For 14 crystals of space group I4/mcm, the elastic constant C44, shear modulus and transverse speed of sound given here were obtained from calculations with PBEsol, performed in the unnamed plane-wave code. Unlike the other quantities, the mean atomic mass is determined by the formula alone and was not calculated.

| crystal | C44 (GPa) | shear modulus (GPa) | transverse speed of sound (km/s) | mean atomic mass (u) |
|---|---|---|---|---|
| In2Co | 44.12 | 46.8 | 2.31 | 96 |
| CuIr2 | 80.54 | 54.3 | 1.71 | 149 |
| InAu2 | 25.66 | 32.1 | 1.52 | 170 |
| Ta2Pt | 113.98 | 110.2 | 2.49 | 186 |
| VMo4Si2Ge | 116.69 | 123.2 | 3.84 | 70 |
| Nb2Ni | 67.59 | 65.4 | 2.71 | 82 |
| CoPb2 | 24.59 | 36.7 | 1.68 | 158 |
| Ta2Co | 81.25 | 84.8 | 2.34 | 140 |
| La2Zn | 20.75 | 20.9 | 1.72 | 114 |
| GaInTe2 | 20.61 | 18.4 | 1.69 | 110 |
| Ba3AlO5 | 49.74 | 38.0 | 2.55 | 58 |
| SrB2C2 | 61.36 | 96.7 | 5.03 | 27 |
| Al5Co | 39.62 | 51.8 | 3.84 | 32 |
| RuGe2 | 79.79 | 82.0 | 3.03 | 82 |

The highest elastic constant C44 in the table belongs to VMo4Si2Ge, with 116.69 GPa. The lowest elastic constant C44 is that of GaInTe2, with 20.61 GPa. In general, the elastic constant C44 tends to be higher where the shear modulus is higher.

One deviation concerns SrB2C2 and CuIr2. The shear modulus is higher for SrB2C2, at 96.7 GPa against 54.3 GPa, but the elastic constant C44 of SrB2C2, 61.36 GPa, is lower than that of CuIr2, 80.54 GPa. A further exception is found for Al5Co and Ba3AlO5: Al5Co has the higher shear modulus of the two (51.8 GPa against 38.0 GPa), yet its elastic constant C44 of 39.62 GPa is lower than that of Ba3AlO5 (49.74 GPa). Taken as a group, the 3 crystals that contain indium reach a mean elastic constant C44 of 30.13 GPa. The mean for the rest of the table is 66.90 GPa.